# Log entry: minimum direct gap, maximum zone-centre phonon frequency without LO shift and volume per atom of crystals that contain sulfur

This entry collects minimum direct gap, maximum zone-centre phonon frequency without LO shift and volume per atom of 10 crystals that contain sulfur. We calculated everything with rev-vdW-DF2, using VASP.

| crystal | minimum direct gap (eV) | max. phonon at Γ, no LO shift (cm⁻¹) | volume per atom (Å³) |
|---|---|---|---|
| PbS (rock salt) | 0.393 | 69.0 | 26.515 |
| WMoTeS3 (Pm) | 1.465 | 418.7 | 19.989 |
| BeS (P-3m1) | 4.719 | 584.2 | 15.660 |
| GeS (R3m) | 0.448 | 192.4 | 20.444 |
| GaBS2 (P-6m2) | 2.430 | 963.1 | 17.261 |
| CdS (NiAs type) | 0.525 | 259.4 | 20.676 |
| SeSI4 (Cmmm) | 0.739 | 262.8 | 38.756 |
| Li2C2SN2O (Pm) | 4.355 | 2241.9 | 15.018 |
| Bi2S3 (R-3m) | 0.571 | 258.1 | 26.075 |
| Li2S (antifluorite) | 4.248 | 382.3 | 15.392 |

Maximum zone-centre phonon frequency without LO shift and minimum direct gap tend to go up together here: where the maximum zone-centre phonon frequency without LO shift is higher, the minimum direct gap is mostly larger as well. Not every pair follows it. For WMoTeS3 the maximum zone-centre phonon frequency without LO shift is 418.7 cm⁻¹ and for Li2S it is 382.3 cm⁻¹, but the minimum direct gap of WMoTeS3 (1.465 eV) is smaller than that of Li2S (4.248 eV). BeS comes out with the largest minimum direct gap, 4.719 eV. The smallest minimum direct gap belongs to PbS, at 0.393 eV.